Crystals that contain molybdenum and their volume per atom, Fermi velocity and formation energy

We calculate the volume per atom, Fermi velocity and formation energy of 9 crystals that contain molybdenum with AM05 in Quantum ESPRESSO, and the following table reports the results.

\begin{tabular}{lrrrr}
\hline
crystal & structure & volume per atom (Å³) & mean Fermi velocity (×10⁵ m/s) & formation energy (eV/atom) \\
\hline
NbMoCN & P3m1 & 10.46 & 3.59 & -0.505 \\
TaMoCN & P3m1 & 10.46 & 3.74 & -0.506 \\
TaMoCO & P3m1 & 10.68 & 3.86 & -0.803 \\
ZrMoCN & P4/mmm & 10.99 & 6.04 & -0.778 \\
TaMoCS & P3m1 & 12.50 & 5.25 & -0.433 \\
TaMoAsC & P3m1 & 13.29 & 3.22 & -0.212 \\
NbVMo2 & P4/mmm & 15.18 & 6.84 & -0.084 \\
NbRuMo2 & P4/mmm & 15.31 & 3.85 & 0.057 \\
NbWMo2 & P4/mmm & 15.85 & 7.37 & -0.095 \\
\hline
\end{tabular}

The volume per atom and the formation energy largely move together: where the volume per atom is larger, the formation energy is usually higher too. One exception concerns ZrMoCN and NbMoCN: ZrMoCN has the larger volume per atom, 10.99 Å³ compared with 10.46 Å³, but its formation energy, −0.778 eV/atom, is lower than the −0.505 eV/atom of NbMoCN. Among these crystals, NbRuMo2 has the highest formation energy, 0.057 eV/atom, and TaMoCO the lowest, −0.803 eV/atom.